This table covers 16 crystals of four elements. It gives their net spin moments per atom, calculated with HSE06. The program was VASP. Before these calculations, the structures were relaxed with rev-vdW-DF2. Mean atomic mass comes from the chemical formula alone, not from the calculations.

| crystal | mean atomic mass (u) | net moment per atom (μB) |
|---|---|---|
| Cr4S3Br4O (Pmm2) | 53.3 | 1.00 |
| LiCoPO4 (R-3) | 23.0 | 0.43 |
| ZrTiVS6 (P3m1) | 42.5 | 0.11 |
| CrGaS2Br2 (Pmm2) | 57.6 | 0.50 |
| MnNiP2S6 (C2) | 36.8 | 0.30 |
| TiMoTe2S2 (P-6m2) | 77.2 | 0.01 |
| Mn2As2CO2 (C2/m) | 43.4 | 0.00 |
| AlFeBi2O6 (Pmm2) | 59.7 | 0.50 |
| FeNiP2S6 (C2) | 36.9 | 0.20 |
| CdCu2Pb3O6 (P4mm) | 79.8 | 0.07 |
| Mn2CN2O2 (C2/m) | 26.0 | 0.00 |
| ZrVSnS6 (P3m1) | 50.4 | 0.11 |
| Mn2TeSeS2 (Pm) | 63.4 | 1.06 |
| AlCoBi2O6 (Pmm2) | 60.0 | 0.40 |
| LiCoPO4 (I-4) | 23.0 | 0.43 |
| Mo2GePbTe6 (R3) | 123.7 | 0.42 |

No consistent relation between the mean atomic mass and the net spin moment per atom appears in this set.